## Crystals of three elements: effective hole mass, effective electron mass and minimum direct gap

Using Quantum ESPRESSO with LDA, we calculated the effective hole mass, effective electron mass and minimum direct gap of 6 crystals of three elements. The results are tabulated here. All structures had previously been relaxed at the PBE level.

\begin{tabular}{lrrrr}
\hline
crystal & structure & hole mass (mₑ) & electron mass (mₑ) & minimum direct gap (eV) \\
\hline
LiAlF4 & R-3m & 2.4 & 0.574 & 6.5 \\
ZrSi5N8 & R-3m & 0.6 & 0.473 & 1.5 \\
GaAlN2 & Pmn2\_1 & 0.6 & 0.254 & 2.8 \\
PbZrO3 & Amm2 & 0.6 & 0.355 & 2.8 \\
Be2HgS3 & P6\_3mc & 0.5 & 0.208 & 0.9 \\
TaBiSe4 & I4\_1/a & 0.5 & 0.609 & 0.4 \\
\hline
\end{tabular}

The largest minimum direct gap in the table belongs to LiAlF4 (6.5 eV), the smallest to TaBiSe4 (0.4 eV). Crystals with a larger minimum direct gap tend to have a larger effective hole mass as well.